### Table of Young's modulus and longitudinal speed of sound for crystals of four elements

All values in the table come from PET-OMat-S calculations in UPET 0.3.1, and they cover the Young's modulus and longitudinal speed of sound of 8 crystals of four elements.

```
crystal      structure  Young's modulus (GPa)  longitudinal speed of sound (km/s)
CdAg2SiTe4        Aem2                   31.7                                3.04
SrHfSb2Te2        P4mm                   57.3                                3.21
SrCaAsCl          Pmmm                   59.4                                4.47
Ga5InAs3P3        P31m                   94.6                                4.92
TiAlCoNi          Pmmm                  155.7                                6.07
ZrWMo2Si4         Pmm2                  169.4                                5.79
MnFe2Ni6Pd3       Pmm2                  203.1                                5.36
FeCo2NiB4         Amm2                  350.6                                7.96
```

Broadly speaking, a crystal with a higher longitudinal speed of sound also has a higher Young's modulus, but the pattern is not strict. TiAlCoNi doesn't follow this. Its longitudinal speed of sound is higher than that of MnFe2Ni6Pd3 (6.07 km/s against 5.36 km/s), yet its Young's modulus, 155.7 GPa, is lower than the 203.1 GPa of MnFe2Ni6Pd3. Taking the 3 crystals that contain nickel, the mean Young's modulus is 236.5 GPa, against 82.5 GPa for the rest.